The following table gives electronic permittivity and minimum direct gap for 8 crystals of three elements. These are calculated values, obtained with the unnamed code at the r2SCAN+D3(BJ) level. Before these calculations, all structures had been relaxed using PBE+D3(BJ). Mean atomic mass is included for reference. It is set by the formula and is not a calculated quantity.

<table>
<tr><th>crystal</th><th>electronic relative permittivity</th><th>mean atomic mass (u)</th><th>minimum direct gap (eV)</th></tr>
<tr><td>Sc2I3Br3 (R3)</td><td>4.5</td><td>88.8</td><td>2.67</td></tr>
<tr><td>SnSeS (P3m1)</td><td>8.9</td><td>76.6</td><td>1.63</td></tr>
<tr><td>HfNCl (R-3m)</td><td>4.9</td><td>76.0</td><td>2.89</td></tr>
<tr><td>Sn2SeS3 (P3m1)</td><td>8.0</td><td>68.8</td><td>1.35</td></tr>
<tr><td>WMoS4 (P-6m2)</td><td>11.8</td><td>68.0</td><td>1.65</td></tr>
<tr><td>Sc2Br3Cl3 (R3)</td><td>3.6</td><td>54.5</td><td>3.67</td></tr>
<tr><td>Sc2Br3F3 (R3)</td><td>3.1</td><td>48.3</td><td>3.56</td></tr>
<tr><td>Sc2H3Br3 (R32)</td><td>5.9</td><td>41.6</td><td>2.46</td></tr>
</table>

The data suggest that the electronic permittivity is generally lower for crystals with a larger minimum direct gap. Compare WMoS4 with Sn2SeS3: minimum direct gap 1.65 eV against 1.35 eV, electronic permittivity 11.8 against 8.0. Here the larger minimum direct gap comes with a higher electronic permittivity, contrary to the tendency. Splitting the table, the 3 crystals that contain sulfur give a mean minimum direct gap of 1.54 eV and the others 3.05 eV. Sc2Br3Cl3 shows the largest minimum direct gap in the table, at 3.67 eV, whilst Sn2SeS3 shows the smallest, at 1.35 eV.